Computed longitudinal speed of sound, elastic constant C11 and elastic constant C33 of selected crystals of space group R-3m

Listed here are 9 crystals of space group R-3m with their longitudinal speed of sound, elastic constant C11 and elastic constant C33. The values were calculated with PET-MAD-S 1.6, using UPET.

| crystal | longitudinal speed of sound (km/s) | C11 (GPa) | C33 (GPa) |
|---|---|---|---|
| Li4AgBr5 | 3.6 | 53.3 | 57 |
| Cs2Rb2PCl | 2.5 | 20.3 | 15 |
| Li4AgI5 | 3.0 | 43.7 | 45 |
| NaYF4 | 5.3 | 142.0 | 73 |
| ZrTaB2 | 6.1 | 321.2 | 312 |
| Zn6Sb3As | 3.6 | 72.8 | 100 |
| SrPbF4 | 4.3 | 115.1 | 111 |
| Hf3MoC4 | 6.3 | 479.5 | 417 |
| TiVSi2 | 7.0 | 203.3 | 175 |

As a rule, though not without exceptions, the crystals whose longitudinal speed of sound is higher also have the higher elastic constant C11. Compared with ZrTaB2, TiVSi2 has the higher longitudinal speed of sound (7.0 km/s against 6.1 km/s) and yet the lower elastic constant C11 (203.3 GPa against 321.2 GPa).